Band gaps, computed for crystals of four elements

This table covers 9 crystals of four elements. Their band gaps were calculated with PBEsol using ABINIT. The geometries used here come from an earlier relaxation with PBE+D3(BJ). The mean atomic mass is not a calculated result. It follows from the chemical formula. As with all calculations of this kind, the results do not show whether each crystal can be made, and some exist only on paper.

```
crystal            band gap (eV)  mean atomic mass (u)
ZrTaTe2S2 (P2/m)           0.000                  98.6
ScBiTeSe2 (R3m)            0.675                 107.9
HfSnSe2S2 (P3m1)           0.458                  86.5
ScSbTeSe2 (R3m)            0.466                  90.5
ScInTeSe2 (R3m)            0.202                  89.1
NbWTe2Se2 (P3m1)           0.000                 115.0
NbWSe2S2 (Pm)              0.000                  83.1
Mo2TeSe2S (P3m1)           0.428                  84.9
NbPtTe2Se2 (P3m1)          0.000                 116.9
```

Averaged over the 3 crystals that contain niobium, the band gap is 0.000 eV, against 0.371 eV for the rest. Across these crystals, band gaps and mean atomic masses vary without evident connection.